For 11 niobium vacancies, the table gives maximum atomic spin moment, defect formation energy and maximum gap near the Fermi level as calculated with PBEsol in Quantum ESPRESSO.

```
crystal      crystal structure                                      defect  max. spin moment of an atom (μB)  defect formation energy (eV)  max. gap near the Fermi level (eV)
NbCu3Se2S2                Cmm2                Nb vacancy, cell of 31 atoms                               0.1                         5.451                               0.910
Nb4Co4Sn3Pb              P-43m  Nb vacancy (site 1 of 2), cell of 23 atoms                               0.3                         4.272                               0.517
NaLiNb2O6                   R3  Nb vacancy (site 2 of 2), cell of 39 atoms                               0.3                        16.271                               1.142
YNbO4                     P2_1                Nb vacancy, cell of 23 atoms                               0.3                        13.859                               2.099
NbBO4                 I4_1/amd                Nb vacancy, cell of 35 atoms                               0.4                        17.396                               1.844
K2TaNbO6                 Fm-3m                Nb vacancy, cell of 39 atoms                               0.5                        17.581                               1.303
Na2TaNbO6                  R-3                Nb vacancy, cell of 39 atoms                               0.6                        17.881                               1.796
NaNbO3                     R-3                Nb vacancy, cell of 39 atoms                               0.8                        17.508                               2.879
LiNbO3                     R3c                Nb vacancy, cell of 39 atoms                               0.8                        17.520                               2.087
YScNb2O8                    P2  Nb vacancy (4-fold site), cell of 23 atoms                               0.9                        16.816                               2.281
NbPO5                   P4/nmm                Nb vacancy, cell of 27 atoms                               1.4                        18.578                               2.544
```

Maximum gap near the Fermi level and maximum atomic spin moment tend to rise together, with a larger maximum gap near the Fermi level mostly paired with a larger maximum atomic spin moment. Exceptions exist. For the Nb vacancy in YNbO4, the maximum gap near the Fermi level is 2.099 eV and the maximum atomic spin moment 0.3 μB, for the Nb vacancy in K2TaNbO6 they are 1.303 eV and 0.5 μB, so the maximum gap near the Fermi level of the Nb vacancy in YNbO4 is larger while its maximum atomic spin moment is smaller. The maximum gap near the Fermi level is largest for the Nb vacancy in NaNbO3 and smallest for the Nb vacancy in Nb4Co4Sn3Pb, at 2.879 eV and 0.517 eV.